Calculated work function and density of states near the Fermi level for films with (101) faces

The table lists the work function and density of states near the Fermi level of 10 films with (101) faces, calculated with PBE in CP2K. The geometries used here come from earlier relaxations with PBEsol.

```
crystal        crystal structure    film  work function (eV)  DOS within 0.2 eV of the Fermi level (states/eV per atom)
CoNiSi4(101)              P4/mmm  12.3 Å               4.949                                                       0.26
AgAu(101)                 P4/mmm  11.7 Å               4.865                                                       0.28
ScGa4Mo2(101)             I4/mmm  12.3 Å               4.668                                                       0.42
NiRuSi4(101)              P4/mmm   6.4 Å               5.155                                                       0.42
WSi2(101)                 I4/mmm   8.9 Å               5.147                                                       0.43
PtPb4(101)                P4/nbm   4.4 Å               3.867                                                       0.48
CuO(101)                P4_2/mmc   5.0 Å               5.646                                                       0.61
SrCo2P2(101)              I4/mmm  10.6 Å               4.425                                                       0.64
AlPt3(101)                I4/mcm   6.7 Å               5.197                                                       0.76
LaRu2P2(101)              I4/mmm   3.8 Å               4.454                                                       1.14
```

No clear trend links the density of states near the Fermi level to the work function across these crystals. The work function is largest for CuO(101), at 5.646 eV, and smallest for PtPb4(101), at 3.867 eV.